Calculations with MACE-MPA-0+D3(BJ) in MACE supplied the mean nearest-neighbour distance and formation energy shown below for 11 crystals that contain bismuth.

| crystal | structure | mean nearest-neighbour distance (Å) | formation energy (eV/atom) |
|---|---|---|---|
| MnBi2Te4 | R-3m | 2.97 | −0.225 |
| BiSb3S6 | Cm | 2.69 | −0.381 |
| In4BiSbP2 | Pmm2 | 2.67 | −0.027 |
| LuBiS2O | P4/nmm | 2.44 | −1.876 |
| AlBiS3 | P3m1 | 2.43 | −0.717 |
| Y2Bi3SbBr2O8 | I4mm | 2.36 | −2.272 |
| Ba2BiSbO6 | Fm-3m | 2.25 | −2.293 |
| SnPbBi2O6 | R3 | 2.20 | −1.498 |
| ScPb2BiO6 | Pmm2 | 2.15 | −1.810 |
| TaBiO4 | Cmc2_1 | 2.03 | −2.453 |
| Sc2AlBiO6 | R3 | 2.01 | −2.965 |

As a rule, though not without exceptions, the crystals whose mean nearest-neighbour distance is larger also have the higher formation energy. One exception is LuBiS2O: its mean nearest-neighbour distance of 2.44 Å is larger than the 2.20 Å of SnPbBi2O6, but its formation energy, −1.876 eV/atom, is lower than that of SnPbBi2O6, −1.498 eV/atom.